**Crystals of three elements: net spin moments per atom**

For 14 crystals of three elements, the net spin moments per atom were calculated with PBE, using CP2K 2026.2, and are given in the following table. The structures used here are those obtained earlier by relaxation with PBE+D3(BJ). The column of mean atomic masses does not derive from the calculations. It follows from the composition given by the formula.

```
crystal	structure	mean atomic mass (u)	net moment per atom (μB)
Hf2MoS6	C2/m	71.70	0.000
ReMo3S8	P-6m2	60.88	0.028
ReMoSe4	P-6m2	99.67	0.031
Ta3VSe8	P3m1	102.13	0.082
ReSeS	Imm2	99.08	0.095
NbCrS4	Cm	45.52	0.102
VMoSe4	P2_1/m	77.13	0.113
OsI2Br2	Cmmm	120.77	0.114
ReMoTe4	P-3m1	132.09	0.118
ReMoTe4	P-6m2	132.09	0.121
V2SeS3	P3m1	46.17	0.141
HfVS4	P-3m1	59.61	0.171
V2Te3Se	P-3m1	93.94	0.293
VCrS4	P2/m	38.53	0.304
```

Of all crystals listed, VCrS4 has the largest net spin moment per atom (0.304 μB) and Hf2MoS6 the smallest (0.000 μB). The mean atomic mass gives no reliable indication of the net spin moment per atom in this set. Of the crystals listed, 6 contain vanadium. Their mean net spin moment per atom is 0.184 μB, while that of the others is 0.076 μB.